## Point defects in crystals that contain arsenic: outward shift of the neighbours, defect formation energy and maximum shift of a host atom

Below are outward shift of the neighbours, defect formation energy and maximum shift of a host atom of 8 point defects in crystals that contain arsenic. None of the values is measured. They were computed in the unnamed code with PBE.

```
crystal    crystal structure                                                      defect  mean outward shift of neighbours (Å)  defect formation energy (eV)  max. shift of a host atom (Å)
Al5AsP4                  R3m                  Al vacancy (site 2 of 5), cell of 69 atoms                                 −0.21                           4.1                           0.30
In4SbAs2P               Amm2         In vacancy (next to 2 As and 2 P), cell of 31 atoms                                 −0.17                           3.2                           0.26
Ga3InAs4                Amm2                  Ga vacancy (site 2 of 2), cell of 31 atoms                                 −0.18                           3.2                           0.25
AlGaBAs3                P3m1                                Ga vacancy, cell of 23 atoms                                 −0.23                           2.6                           0.31
Ga3AsP2                   Cm           Ga-on-As antisite (site 1 of 2), cell of 36 atoms                                  0.00                           2.2                           0.11
GaInAsP                   Cm  P-on-As antisite (next to 1 Ga and 3 In), cell of 36 atoms                                 −0.06                          −0.1                           0.07
GaInAs2                 Amm2           Ga-on-In antisite (site 3 of 3), cell of 32 atoms                                 −0.13                          −0.2                           0.14
In4Sb3As               P-43m                         As-on-Sb antisite, cell of 32 atoms                                 −0.14                          −0.2                           0.14
```

The trend is positive. A larger maximum shift of a host atom usually comes with a higher defect formation energy. The Ga vacancy in AlGaBAs3 and the In vacancy in In4SbAs2P form an exception. The Ga vacancy in AlGaBAs3 has a larger maximum shift of a host atom (0.31 Å against 0.26 Å). Its defect formation energy is lower all the same (2.6 eV against 3.2 eV). Mean defect formation energy: 1.2 eV for the 5 crystals that contain indium, 3.0 eV for all others.

Each defect is neutral. Its energy counts atoms as exchanged with the pure elements.